# How films with (10-10) faces compare in minimum direct gap, ionisation energy and electron affinity

This table gathers 9 films with (10-10) faces and gives the minimum direct gap, ionisation energy and electron affinity of each, as PBEsol predicts them in SIESTA 5.4.2.

```
crystal            crystal structure                     film  minimum direct gap (eV)  ionisation energy (eV)  electron affinity (eV)
BaCl2(10-10)                   P-62m                   13.8 Å                    4.824                   6.588                    1.76
KMgSb(10-10)                  P6_3mc                    4.2 Å                    1.577                   2.942                    1.95
MgO(10-10)                  wurtzite                   14.3 Å                    3.004                   5.199                    2.34
ScIn3N4(10-10)                     –  12 Å, Sc at the surface                    0.850                   3.343                    2.49
Rb2LiRhCl6(10-10)              P-3m1                   17.9 Å                    1.622                   4.999                    3.42
AlP(10-10)                  wurtzite                   13.5 Å                    1.821                   5.589                    3.95
Sn(10-10)                   P6_3/mmc         12.0 Å, H-capped                    0.178                   4.413                    4.24
InAs(10-10)                 wurtzite                   18.7 Å                    0.406                   4.797                    4.39
GaIn3N4(10-10)                     –  12 Å, Ga at the surface                    0.440                   5.431                    4.99
```

Where the electron affinity is larger, the minimum direct gap tends to be smaller. The trend does not hold for AlP(10-10) and KMgSb(10-10). The electron affinity of AlP(10-10) (3.95 eV) exceeds that of KMgSb(10-10) (1.95 eV), while the minimum direct gap of AlP(10-10) (1.821 eV) is larger than the 1.577 eV of KMgSb(10-10).